# Crystals that contain gold and their calculated Fermi velocity and density of states near the Fermi level

For 7 crystals that contain gold, the table gives the Fermi velocity and density of states near the Fermi level. These are calculated values, obtained with vdW-DF-cx in SIESTA 5.4.2. We did not relax the structures with the same method: that step had already been done with PBEsol. The mean atomic mass is fixed by the composition, so it is given here without any calculation.

```
crystal    structure  mean atomic mass (u)  mean Fermi velocity (×10⁵ m/s)  DOS within 0.2 eV of the Fermi level (states/eV per atom)
Cd3Au     Cu3Au type                133.55                            12.7                                                       0.29
GaAuRe2       P4/mmm                159.78                             4.7                                                       0.76
LaCdCuAu       F-43m                127.96                             4.6                                                       0.88
GaAuMo2       P4/mmm                114.65                             4.1                                                       0.63
AlAuTe2          R3m                119.79                             3.7                                                       0.19
GaAuRu2       P4/mmm                117.21                             3.3                                                       1.23
GaFe2Au       P4/mmm                 94.60                             2.8                                                       0.75
```

The density of states near the Fermi level is highest for GaAuRu2, at 1.23 states/eV per atom, and lowest for AlAuTe2, at 0.19 states/eV per atom. In this table, the Fermi velocity and the density of states near the Fermi level show no clear relation to each other.